## Worked example: elastic constant C13 and lattice parameter a of crystals of space group P-4m2 that contain tin

Here we look at 16 crystals of space group P-4m2 that contain tin. For each one, the elastic constant C13 and lattice parameter a were calculated with PET-OMAD-S, using UPET.

```
crystal    C13 (GPa)  a (Å)
SnC3           145.7  2.943
SnPb2C          31.2  3.510
Si5Ge6Sn        51.0  3.972
Si3Sn           53.4  4.024
Si7Ge8Sn        51.2  3.957
SnPbC2          84.5  3.639
GeSn2Pb4C       36.8  4.348
SiGe2Sn         45.9  4.106
Si2GeSn         49.1  4.071
Si7Sn           59.0  3.930
Ge6SnPb5        35.7  4.447
Ge2SnPb         35.8  4.399
GeSnPb2         31.3  4.606
Si5Sn3          48.8  4.127
SiSn3           37.2  4.414
Ge3Sn           41.7  4.165
```

In most cases, a crystal whose elastic constant C13 is higher has a smaller lattice parameter a. Compared with SnPb2C, Si5Sn3 has the higher elastic constant C13 (48.8 GPa against 31.2 GPa), yet its lattice parameter a of 4.127 Å is larger than the 3.510 Å of SnPb2C. Compare SnPb2C with GeSnPb2. Their elastic constant C13 is almost identical, at 31.2 GPa and 31.3 GPa, yet the lattice parameter a is 3.510 Å for SnPb2C and 4.606 Å for GeSnPb2.